## Crystals of space group R-3m: mean nearest-neighbour distance and formation energy

The mean nearest-neighbour distance and formation energy given here for 6 crystals of space group R-3m came from SevenNet-0 calculations run in SevenNet.

```
crystal,mean nearest-neighbour distance (Å),formation energy (eV/atom)
Al7Mo6,2.56,-0.1767
NaSbSe2,2.95,-0.6487
KHF2,1.53,-2.2934
LiHF2,1.38,-2.3034
Co3NiPd4,2.65,0.0896
NaHF2,1.45,-2.2500
```

Of all entries, Co3NiPd4 had the highest formation energy, at 0.0896 eV/atom, and LiHF2 the lowest, at -2.3034 eV/atom. A larger mean nearest-neighbour distance tended to go with a higher formation energy in this table. NaSbSe2 and Al7Mo6 did not fit this. The mean nearest-neighbour distance of NaSbSe2 was larger (2.95 Å against 2.56 Å), but its formation energy, -0.6487 eV/atom, was lower than the -0.1767 eV/atom of Al7Mo6. The 3 crystals that contain fluorine had a mean formation energy of -2.2823 eV/atom, the others one of -0.2453 eV/atom.